# Comparison of ionisation energy, minimum direct gap and electron affinity across films with (100) faces that contain oxygen

The following values of ionisation energy, minimum direct gap and electron affinity were computed for 9 films with (100) faces that contain oxygen. All calculations were performed with r2SCAN in the unnamed code. Prior to these calculations, each crystal structure was relaxed with PBE.

```json
[
  {"crystal": "In3Cu5O4(100)", "crystal structure": "P2", "film": "4.5 Å", "ionisation energy (eV)": 4.402, "minimum direct gap (eV)": 0.52, "electron affinity (eV)": 3.9},
  {"crystal": "Sr4As2O(100)", "crystal structure": "I4/mmm", "film": "4.9 Å", "ionisation energy (eV)": 2.749, "minimum direct gap (eV)": 0.95, "electron affinity (eV)": 1.8},
  {"crystal": "SnO2(100)", "crystal structure": "P4_2/nmc", "film": "14.4 Å", "ionisation energy (eV)": 6.945, "minimum direct gap (eV)": 0.97, "electron affinity (eV)": 6.2},
  {"crystal": "TiWO5(100)", "crystal structure": "Pmn2_1", "film": "7.6 Å", "ionisation energy (eV)": 7.267, "minimum direct gap (eV)": 2.71, "electron affinity (eV)": 4.7},
  {"crystal": "SrCaTi2O6(100)", "crystal structure": "I-42m", "film": "8.2 Å", "ionisation energy (eV)": 6.372, "minimum direct gap (eV)": 2.78, "electron affinity (eV)": 3.6},
  {"crystal": "SrTiO3(100)", "crystal structure": "I4/mcm", "film": "11.1 Å", "ionisation energy (eV)": 6.476, "minimum direct gap (eV)": 2.92, "electron affinity (eV)": 3.6},
  {"crystal": "Al2O3(100)", "crystal structure": "Pbcn", "film": "3.5 Å", "ionisation energy (eV)": 6.407, "minimum direct gap (eV)": 3.70, "electron affinity (eV)": 2.8},
  {"crystal": "KLaHf2O6(100)", "crystal structure": "Imm2", "film": "5.9 Å", "ionisation energy (eV)": 5.521, "minimum direct gap (eV)": 4.22, "electron affinity (eV)": 1.6},
  {"crystal": "Sr2ZrHfO6(100)", "crystal structure": "I4/m", "film": "5.8 Å", "ionisation energy (eV)": 5.497, "minimum direct gap (eV)": 4.31, "electron affinity (eV)": 1.3}
]
```

At one end of the range lies Sr2ZrHfO6(100), whose minimum direct gap of 4.31 eV is the largest in the table. At the other end lies In3Cu5O4(100), with 0.52 eV. As a rule, though not without exceptions, the electron affinity is smaller for those crystals whose minimum direct gap is larger. Exceptions do occur. For SrCaTi2O6(100), a minimum direct gap of 2.78 eV is found together with an electron affinity of 3.6 eV, and for Sr4As2O(100), a minimum direct gap of 0.95 eV together with an electron affinity of 1.8 eV. Thus SrCaTi2O6(100) has the larger minimum direct gap, but its electron affinity is larger.